For this exercise I calculated the volume per atom and density of 15 crystals of two elements with optB86b-vdW, running VASP 6.6.1, and collected the results in the table below. Only the mean atomic mass is not a calculated result here. The formula determines it.

\begin{tabular}{lrrrr}
\hline
crystal & structure & volume per atom (Å³) & density (g/cm³) & mean atomic mass (u) \\
\hline
VB2 & P6/mmm & 7.8 & 5.14 & 24 \\
Cr3B4 & Immm & 7.9 & 5.95 & 28 \\
ZnO & rock salt & 10.0 & 6.79 & 41 \\
ScN & rock salt & 11.3 & 4.32 & 29 \\
Mn3Al & I4/mmm & 12.1 & 6.58 & 48 \\
SiO2 & P6\_222 & 13.9 & 2.40 & 20 \\
BeS & wurtzite & 14.4 & 2.36 & 21 \\
TiAl3 & I4/mmm & 15.7 & 3.41 & 32 \\
ScPt & CsCl type & 17.6 & 11.29 & 120 \\
ZrZn & CsCl type & 18.2 & 7.15 & 78 \\
HgS & P3\_221 & 24.0 & 8.04 & 116 \\
HfSe2 & CdI2 type & 24.9 & 7.49 & 112 \\
InS & R3m & 26.5 & 4.61 & 73 \\
CdTe & P3\_121 & 31.3 & 6.37 & 120 \\
PbI2 & Cmce & 42.8 & 5.96 & 154 \\
\hline
\end{tabular}

I see a tendency for mean atomic mass and density to go up together, with some exceptions. Not every pair fits. The density of PbI2 is lower than that of ZrZn (5.96 g/cm³ against 7.15 g/cm³), although the mean atomic mass of PbI2 is higher (154 u against 78 u). Why is PbI2 less dense than ZrZn when its atoms are heavier? Each atom takes up more space, 42.8 Å³ against 18.2 Å³. Density is mean atomic mass over volume per atom, so the larger volume outweighs the extra mass. The highest density in the table belongs to ScPt (11.29 g/cm³), the lowest to BeS (2.36 g/cm³).